Maximum shift of a host atom and outward shift of the neighbours of point defects in crystals that contain phosphorus

For each of 6 point defects in crystals that contain phosphorus, the table shows the maximum shift of a host atom and outward shift of the neighbours. These are calculated values (PBEsol+D3(BJ), GPAW).

```
crystal    crystal structure                                              defect  max. shift of a host atom (Å)  mean outward shift of neighbours (Å)
Al3BAs2P2               P3m1  As-on-Al antisite (next to 4 As), cell of 32 atoms                           0.12                                 0.115
Ga2AsP                   R3m                         P vacancy, cell of 27 atoms                           0.82                                −0.296
Ga5BP6                  P3m1    Ga-on-P antisite (site 3 of 6), cell of 36 atoms                           0.10                                 0.038
Ga5As4P                   Cm          As vacancy (site 1 of 4), cell of 29 atoms                           0.81                                −0.288
Ga6As5P                 P3m1          As vacancy (site 3 of 5), cell of 35 atoms                           0.59                                −0.409
GaP              zinc blende                         P vacancy, cell of 31 atoms                           0.25                                −0.255
```

The range of maximum shift of a host atom runs from 0.10 Å for the Ga-on-P antisite in Ga5BP6 up to 0.82 Å for the P vacancy in Ga2AsP. Crystals with a larger outward shift of the neighbours tend to have a smaller maximum shift of a host atom. The As-on-Al antisite in Al3BAs2P2 and the Ga-on-P antisite in Ga5BP6 run the other way. The outward shift of the neighbours of the As-on-Al antisite in Al3BAs2P2, at 0.115 Å, is larger than the 0.038 Å of the Ga-on-P antisite in Ga5BP6, yet the maximum shift of a host atom of the As-on-Al antisite in Al3BAs2P2 is larger, at 0.12 Å against 0.10 Å.